# Calculated surface energy and mean nearest-neighbour distance of films with (110) faces

This table contains 9 films with (110) faces and their surface energy and mean nearest-neighbour distance, each calculated with MACE-MPA-0 in MACE.

<table>
<tr><th>crystal</th><th>crystal structure</th><th>film</th><th>surface energy (J/m²)</th><th>mean nearest-neighbour distance (Å)</th></tr>
<tr><td>MgSe(110)</td><td>zinc blende</td><td>10.5 Å</td><td>0.5</td><td>2.548</td></tr>
<tr><td>LuPtBi(110)</td><td>half-Heusler</td><td>9.4 Å</td><td>0.9</td><td>2.787</td></tr>
<tr><td>TiAu2(110)</td><td>I4/mmm</td><td>9.7 Å</td><td>1.1</td><td>2.794</td></tr>
<tr><td>CdO(110)</td><td>rock salt</td><td>10.0 Å</td><td>1.1</td><td>2.326</td></tr>
<tr><td>Nb2CrFe(110)</td><td>P4/mmm</td><td>4.3 Å</td><td>2.0</td><td>2.528</td></tr>
<tr><td>NbAlCo2(110)</td><td>P4/mmm</td><td>7.9 Å</td><td>2.1</td><td>2.489</td></tr>
<tr><td>WMoN(110)</td><td>Imma</td><td>4.5 Å</td><td>2.3</td><td>2.009</td></tr>
<tr><td>AlRu(110)</td><td>CsCl type</td><td>10.5 Å</td><td>2.3</td><td>2.587</td></tr>
<tr><td>W(110)</td><td>bcc</td><td>4.5 Å</td><td>3.1</td><td>2.654</td></tr>
</table>

Within this set, the mean nearest-neighbour distance does not follow the surface energy in any clear way. W(110) shows the highest surface energy, 3.1 J/m², while MgSe(110) shows the lowest surface energy, 0.5 J/m².